The following data cover 11 crystals that contain thorium. For each, the table gives the mean nearest-neighbour distance and density, calculated with MACE-MPA-0 in MACE 0.3.16.

| crystal | mean nearest-neighbour distance (Å) | density (g/cm³) |
|---|---|---|
| ThAl3 (P6_3/mmc) | 2.85 | 6.182 |
| ThRu2 (cubic Laves) | 2.87 | 12.713 |
| ThP2 (P4/nmm) | 2.85 | 7.540 |
| ThCu2Si2 (P4/nmm) | 2.55 | 8.230 |
| ThSi (Pnma) | 2.81 | 9.049 |
| ThPSe (P4/nmm) | 2.95 | 8.210 |
| ThPt3 (P6_3/mmc) | 2.88 | 17.678 |
| ThAs2 (P4/nmm) | 2.95 | 8.748 |
| ThSb2 (P4/nmm) | 3.18 | 8.848 |
| Th2Au3Pd (P-6m2) | 2.92 | 14.170 |
| ThHfPd6 (P6_3/mmc) | 2.84 | 12.469 |

Among these crystals the density is highest for ThPt3 and lowest for ThAl3, with values of 17.678 g/cm³ and 6.182 g/cm³. The mean nearest-neighbour distance does not follow the density in any clear way across the crystals listed. Consider ThP2 7.540 g/cm³, ThAs2 8.748 g/cm³, ThSb2 8.848 g/cm³. Here one element moves down its group while the rest stay the same, and the density increases each time.